**Lattice parameter b and mean nearest-neighbour distance across a set of crystals of space group Pm that contain germanium**

The 6 crystals of space group Pm that contain germanium in the following table are characterised by their lattice parameter b and mean nearest-neighbour distance, each value being the result of a calculation with MS2 in VASP.

| crystal | b (Å) | mean nearest-neighbour distance (Å) |
|---|---|---|
| Si4GeSn2C5 | 3.17 | 1.983 |
| Ni2Pt2Si3Ge | 3.48 | 2.328 |
| Si3Ge5 | 3.95 | 2.401 |
| Pd2Pt2Si3Ge | 3.57 | 2.430 |
| Ge5Sn3 | 4.24 | 2.560 |
| Ge5Pb3 | 4.04 | 2.599 |

Of the crystals listed, Ge5Sn3 has the largest lattice parameter b, 4.24 Å, and Si4GeSn2C5 the smallest, at 3.17 Å. The lattice parameter b and the mean nearest-neighbour distance tend to go together: where the lattice parameter b is larger, the mean nearest-neighbour distance is mostly larger as well. A departure from this tendency is seen for Si3Ge5 and Pd2Pt2Si3Ge. Of the two, Si3Ge5 has the larger lattice parameter b, 3.95 Å compared with 3.57 Å, whereas its mean nearest-neighbour distance, 2.401 Å, is smaller than the 2.430 Å of Pd2Pt2Si3Ge.